Here we look at 15 crystals of space group P6_3/mmc. Their densities of states near the Fermi level, as listed below, are results of calculations with RPBE, performed in SIESTA. These calculations start from crystal structures that had been relaxed with PBE. We should point out that the mean atomic mass is simply obtained from the formula and was not calculated.

| crystal | mean atomic mass (u) | DOS within 0.2 eV of the Fermi level (states/eV per atom) |
|---|---|---|
| Ir2N | 132.82 | 0.936 |
| Re2N | 128.81 | 0.375 |
| Ta2N | 125.30 | 0.506 |
| Ru3Re | 122.35 | 0.719 |
| HfNi2Sb | 104.41 | 0.681 |
| TiRuSn | 89.22 | 0.679 |
| HfNi3 | 88.64 | 0.245 |
| TiSb | 84.81 | 0.678 |
| TiZnSn | 77.32 | 0.721 |
| TiCoSn | 75.17 | 0.888 |
| Tc2N | 69.34 | 0.536 |
| Mo2N | 68.64 | 0.819 |
| Co3Mo | 68.19 | 0.728 |
| TiAs | 61.39 | 0.472 |
| TiP | 39.42 | 0.385 |

- The density of states near the Fermi level does not follow the mean atomic mass in any clear way here.
- Among these crystals, the density of states near the Fermi level is highest for Ir2N and lowest for HfNi3, with values of 0.936 states/eV per atom and 0.245 states/eV per atom respectively.
- A similar mean atomic mass does not imply a similar density of states near the Fermi level, as TiRuSn (89.22 u, 0.679 states/eV per atom) and HfNi3 (88.64 u, 0.245 states/eV per atom) show.